### Crystals of space group P4mm that contain oxygen: calculated lattice parameter a, minimum direct gap, density and effective hole mass

For 6 crystals of space group P4mm that contain oxygen, the lattice parameter a, minimum direct gap, density and effective hole mass were calculated with PBEsol, using ABINIT. The results are given in the following table.

| crystal | a (Å) | minimum direct gap (eV) | density (g/cm³) | hole mass (mₑ) |
|---|---|---|---|---|
| PbZrO3 | 4.1146 | 2.6 | 7.989 | 0.56 |
| HfTiPb2O6 | 5.6246 | 2.7 | 9.216 | 0.51 |
| Sr2TiPbO6 | 3.9120 | 1.4 | 6.189 | 1.46 |
| PbTiO3 | 3.8703 | 2.3 | 8.008 | 0.47 |
| TiSnPb2O6 | 5.6169 | 2.2 | 8.522 | 0.59 |
| TiGeO3 | 3.7146 | 2.7 | 4.537 | 0.61 |

The largest lattice parameter a in the table was found for HfTiPb2O6 (5.6246 Å), the smallest for TiGeO3 (3.7146 Å). The lattice parameter a and the density tended to rise together: where the lattice parameter a was larger, the density was usually higher as well. An exception to this tendency was PbZrO3: its lattice parameter a was larger than that of PbTiO3 (4.1146 Å against 3.8703 Å), yet its density was lower (7.989 g/cm³ against 8.008 g/cm³).